**Computed values of change in volume per atom and distance to the site's neighbours for point defects in crystals that contain arsenic**

For this report I calculated the change in volume per atom and distance to the site's neighbours of 8 point defects in crystals that contain arsenic with PBEsol, using GPAW 26.7.0, and the results are collected in the table.

\begin{tabular}{lrrrr}
\hline
crystal & crystal structure & defect & change in volume (\%) & mean distance to neighbours (Å) \\
\hline
Al2InAsP2 & P3m1 & O-doped, cell of 24 atoms & -3.445 & 2.2170 \\
Ga5InSb4As2 & P3m1 & Si-doped, cell of 36 atoms & -0.613 & 2.4637 \\
AlBAs2 & P3m1 & Si-doped, cell of 36 atoms & -0.594 & 2.3416 \\
AlGa2In3As6 & P3m1 & Ge-doped, cell of 36 atoms & -0.171 & 2.5050 \\
TaAs2 & C2/m & 12.5\% Ge & -0.124 & 2.6864 \\
Ca4BiAs & I4mm & Ni-doped, cell of 30 atoms & -0.048 & 3.2023 \\
Al3In2As5 & Imm2 & 20\% Ge & 0.694 & 2.5844 \\
AlIn6As5P2 & Cm & 16.7\% Pb & 3.182 & 2.7578 \\
\hline
\end{tabular}

At the top of the range for change in volume per atom is AlIn6As5P2 with 16.7% Pb with 3.182 %, and at the bottom is O-doped Al2InAsP2 with -3.445 %. There is a rough trend in the table. The crystals with a larger distance to the site's neighbours usually also have a larger change in volume per atom. For Si-doped Ga5InSb4As2 and Si-doped AlBAs2, the relation is reversed. The distance to the site's neighbours of Si-doped Ga5InSb4As2 is larger (2.4637 Å against 2.3416 Å), but its change in volume per atom is smaller (-0.613 % against -0.594 %).